### Table of band gaps for a set of crystals that contain molybdenum

For 6 crystals that contain molybdenum, the band gaps have been calculated with LDA, using Quantum ESPRESSO. The results are collected in the table below. All calculations start from structures that had previously been relaxed with rev-vdW-DF2. Unlike the other columns, the mean atomic mass was not calculated but derived from the formula.

\begin{tabular}{lrrr}
\hline
crystal & structure & band gap (eV) & mean atomic mass (u) \\
\hline
MoSn2S6 & R-3 & 0.00 & 58.41 \\
Mo3SnS8 & Pmm2 & 0.00 & 55.25 \\
WMoTe4 & P-3m1 & 0.67 & 131.70 \\
W3MoSe8 & P-6m2 & 0.86 & 106.60 \\
W3MoSe8 & Pmm2 & 0.87 & 106.60 \\
TaMo3S8 & P-6m2 & 0.00 & 60.44 \\
\hline
\end{tabular}

Averaged over the 3 crystals that contain sulfur, the band gap is 0.00 eV. For the remaining crystals the mean is 0.80 eV. The table shows a tendency for band gap and mean atomic mass to increase together, though not without exceptions. The comparison of W3MoSe8 (Pmm2) with WMoTe4 runs against this tendency. Although the band gap of W3MoSe8 (Pmm2) is larger, at 0.87 eV compared with 0.67 eV, its mean atomic mass of 106.60 u is lower than the 131.70 u of WMoTe4.